# The maximum gap near the Fermi level and distance to the site's neighbours of point defects in crystals that contain selenium

This step of the workflow collects the maximum gap near the Fermi level and distance to the site's neighbours of 18 point defects in crystals that contain selenium, each calculated with PBEsol using VASP.

| crystal | crystal structure | defect | max. gap near the Fermi level (eV) | mean distance to neighbours (Å) |
|---|---|---|---|---|
| ZnHgSiSe4 | I-4 | Al-doped, cell of 35 atoms | 1.02 | 2.4057 |
| GaInSe2 | – | 11.1% Cd, sheet | 1.13 | 2.6060 |
| Zn5SeS4 | Cm | Al-doped, cell of 30 atoms | 1.75 | 2.2984 |
| PtSeS | – | Cl-doped, sheet, cell of 36 atoms | 1.19 | 2.5533 |
| Cd5SeS4 | Cm | Mn-doped, cell of 30 atoms | 0.49 | 2.4307 |
| Mg3HgSe2S2 | P3m1 | 25% As | 0.22 | 2.6233 |
| Zn8Se3S5 | P3m1 | 12.5% Cu | 0.73 | 2.3369 |
| Cd2TeSe | P-4m2 | As-doped, −2.4% biaxial strain in the (001) plane, cell of 32 atoms | 0.28 | 2.5718 |
| La3CuGeSe7 | P6_3 | P-doped, cell of 24 atoms | 1.05 | 2.2264 |
| Mg3SeS2 | P3m1 | Br-doped, cell of 24 atoms | 2.30 | 2.8486 |
| ZnCdSeS | P3m1 | Cl-doped, cell of 36 atoms | 0.55 | 2.7244 |
| Ga3In3Se4S2 | – | 25% Cl, sheet | 1.43 | 2.6350 |
| Cd2SeS | Cm | As-doped, cell of 24 atoms | 0.42 | 2.5824 |
| MnSe | rock salt | Sb-doped, cell of 28 atoms | 0.35 | 2.8045 |
| MgSc2Se4 | I4_1/amd | S-doped, cell of 28 atoms | 1.00 | 2.5556 |
| Zn2SeS | P3m1 | 8.33% Sb | 0.67 | 2.5378 |
| Cd4Se3S | P-43m | In-doped, cell of 32 atoms | 0.47 | 2.6111 |
| MoSeS | – | 25% P, sheet | 1.41 | 2.4050 |

The two ends of the distance to the site's neighbours column are Br-doped Mg3SeS2, whose value of 2.8486 Å is the largest, and P-doped La3CuGeSe7, whose value of 2.2264 Å is the smallest. In this table, the maximum gap near the Fermi level and the distance to the site's neighbours show no clear relation to each other.